**Calculated values of band gaps across crystals that contain bismuth**

For 18 crystals that contain bismuth, the band gaps were calculated with PBE using GPAW 26.7.0, and the results are collected in the table below. The crystal structures were relaxed beforehand with LDA. The mean atomic mass is derived from the formula alone and is included for reference.

| crystal | mean atomic mass (u) | band gap (eV) |
|---|---|---|
| Bi2Te (P-3m1) | 182 | 0.000 |
| Ta2Nb2Bi3As (C2) | 156 | 0.000 |
| AuPd2Bi (Heusler) | 155 | 0.000 |
| Cu3Au3Bi2 (Amm2) | 150 | 0.000 |
| BiSbTe3 (C2) | 143 | 0.000 |
| Bi5SbTe5Se4 (Cm) | 141 | 0.166 |
| GeBiSbTe4 (I-4m2) | 131 | 0.000 |
| BaMg2Bi2 (P-3m1) | 121 | 0.702 |
| Bi2SbS3 (P-3m1) | 106 | 0.000 |
| Bi2S3 (R-3) | 103 | 0.875 |
| CsBiO2 (P4mm) | 93 | 1.076 |
| AgBiO2 (P2_1/m) | 87 | 1.124 |
| AgBiO2 (C2/m) | 87 | 1.109 |
| Ba2TaBiO6 (I4/m) | 76 | 2.589 |
| Lu2GaBiO6 (P-6m2) | 72 | 1.355 |
| CoGeBi2O6 (R3) | 65 | 0.000 |
| NaTi2BiO6 (P4mm) | 42 | 2.373 |
| Li2NbBiO6 (R-3) | 41 | 1.698 |

For the 8 entries that contain oxygen, the mean band gap comes to 1.415 eV. For all other entries it is 0.174 eV. Sorting the table by mean atomic mass shows the band gap generally decreasing, with some exceptions. Bi2S3 and CoGeBi2O6 go against this tendency. Bi2S3 has the higher mean atomic mass (103 u against 65 u), yet its band gap is larger (0.875 eV against 0.000 eV).